## Calculated densities of states at the Fermi level for crystals of space group C2/m

The table gives calculated values of the densities of states at the Fermi level for 6 crystals of space group C2/m. The calculations were done in VASP 6.6.1 with PBE. For the relaxation of the crystal structures, PBEsol was used, a different method from the one behind these values. The column with the mean atomic mass follows from the formula alone and is not a calculated result.

```
crystal     DOS at the Fermi level (states/eV per atom)  mean atomic mass (u)
Ni2AsP                                             0.43                    56
Ga3Tl5                                             0.51                   154
Ti2FeSe2S2                                         0.52                    53
HgMo4Pb                                            0.67                   132
Co2Ni3Cu                                           0.81                    60
FeCo2Ni3                                           1.04                    58
```

The highest density of states at the Fermi level is found for FeCo2Ni3 and the lowest for Ni2AsP, with values of 1.04 states/eV per atom and 0.43 states/eV per atom. The density of states at the Fermi level and the mean atomic mass do not seem to be related in any clear way for these crystals.